# Elastic constant C13, shear modulus and Debye temperature of crystals that contain selenium

The table below lists the elastic constant C13, shear modulus and Debye temperature of 7 crystals that contain selenium. All values were calculated with SevenNet-l3i5 in SevenNet 0.13.0.

| crystal | structure | C13 (GPa) | shear modulus (GPa) | elastic Debye temperature (K) |
|---|---|---|---|---|
| MgPbTeSe | R3m | 30.10 | 19.5 | 190.4 |
| CdSe | wurtzite | 31.81 | 13.2 | 170.4 |
| MgZn2SeS2 | P3m1 | 39.22 | 21.1 | 284.0 |
| Zn2SnTeSe2 | P-3m1 | 42.92 | 18.8 | 201.6 |
| ZnCd2Se2S | I-4m2 | 44.39 | 16.6 | 204.4 |
| HfGeSe4 | I4_1/a | 52.29 | 22.1 | 213.1 |
| Ti5Se4 | I4/m | 55.47 | 34.2 | 313.0 |

Crystals with a higher Debye temperature tended to have a higher shear modulus as well. ZnCd2Se2S and MgPbTeSe went against this. With 204.4 K, ZnCd2Se2S had a higher Debye temperature than MgPbTeSe, which had 190.4 K. Even so, the shear modulus of ZnCd2Se2S, 16.6 GPa, was lower than that of MgPbTeSe, 19.5 GPa. At the top end, the shear modulus of Ti5Se4 was 34.2 GPa. At the bottom end was CdSe, with a shear modulus of 13.2 GPa.